A table of surface energy, minimum direct gap and electron affinity for films with (010) faces

Here, 10 films with (010) faces are listed with their surface energy, minimum direct gap and electron affinity. Each value was computed with PBE in GPAW.

```
crystal          crystal structure    film  surface energy (J/m²)  minimum direct gap (eV)  electron affinity (eV)
BiSbTe2Se(010)                  Cm   4.2 Å                    0.2                     1.53                     3.6
Ga2Te3(010)                     Cc  12.9 Å                    0.3                     0.98                     4.3
TiO2(010)                     Pnma   7.5 Å                    0.4                     3.30                     4.4
HfSnO4(010)                 P2_1/m   3.5 Å                    0.8                     2.83                     4.9
Sb4Te5Se(010)                   Cm   8.5 Å                    0.2                     1.05                     4.0
Al3Ga2Sb5(010)                  Cm   4.4 Å                    0.4                     1.40                     3.8
GeSe2O6(010)                P2_1/c   7.0 Å                    0.5                     3.27                     4.2
HfTi2Si3C6(010)                 Cm   9.7 Å                    1.8                     0.84                     3.6
ZrGeO4(010)                 P2_1/m   5.6 Å                    1.0                     3.44                     3.6
YScInN3(010)                  Imm2   4.7 Å                    0.8                     1.53                     2.5
```

The table spans values of the minimum direct gap from 0.84 eV to 3.44 eV. The top value is found for ZrGeO4(010). The bottom value is found for HfTi2Si3C6(010). Knowing the surface energy of a crystal in this table does not help much to guess its minimum direct gap. A mean minimum direct gap of 3.21 eV is found for the 4 crystals that contain oxygen. The remaining crystals give a mean of 1.22 eV.